Listed are 7 point defects in crystals that contain gold with their defect formation energy, maximum shift of a host atom and outward shift of the neighbours, all computed at the PET-OMat-S level in UPET 0.3.1.

```
crystal    crystal structure                                                               defect  defect formation energy (eV)  max. shift of a host atom (Å)  mean outward shift of neighbours (Å)
ThAl2Au2              P4/nmm                                  Au-on-Th antisite, cell of 30 atoms                          3.36                            0.1                                  0.02
ScAuGe                P6_3mc                                  Au-on-Sc antisite, cell of 36 atoms                          2.82                            0.1                                 −0.01
Au2Bi            cubic Laves                                  Au-on-Bi antisite, cell of 24 atoms                          0.80                            0.1                                 −0.04
MgAuSb                 I-4m2  Au vacancy, −2% biaxial strain in the (001) plane, cell of 23 atoms                          0.78                            0.1                                 −0.14
AgAu3             Cu3Au type                                         Au vacancy, cell of 31 atoms                          0.53                            0.1                                 −0.05
Au5Sn                    R32                Au vacancy (next to 10 Au and 2 Sn), cell of 23 atoms                          0.16                            0.1                                 −0.06
Y2CuAuSb4              P-4m2                                   Y-on-Cu antisite, cell of 32 atoms                         −0.60                            0.1                                  0.09
```

No clear link between defect formation energy and outward shift of the neighbours appears here. Of these crystals, the Y-on-Cu antisite in Y2CuAuSb4 has the largest outward shift of the neighbours, at 0.09 Å, and the Au vacancy in MgAuSb the smallest outward shift of the neighbours, at −0.14 Å.